Using UPET 0.3.1 with PET-OMAD-S, we obtained the elastic constant C33 and transverse speed of sound of 6 crystals of three elements, listed below.

```
crystal	C33 (GPa)	transverse speed of sound (km/s)
Si3Sn3N8 (R3)	381.75	3.6
NaNbO3 (R3c)	188.73	3.4
GaCuO2 (R-3m)	487.38	3.0
Nb4Se3S (P-6m2)	258.15	2.9
In3As2P (P3m1)	105.40	2.2
AlIn3As4 (P-4m2)	76.78	2.2
```

Crystals with a higher transverse speed of sound tend to have a higher elastic constant C33 as well. An exception appears for Si3Sn3N8 and GaCuO2, where Si3Sn3N8 has the higher transverse speed of sound (3.6 km/s against 3.0 km/s) but a lower elastic constant C33 (381.75 GPa against 487.38 GPa). In this set, the elastic constant C33 spans 76.78 GPa (AlIn3As4) to 487.38 GPa (GaCuO2).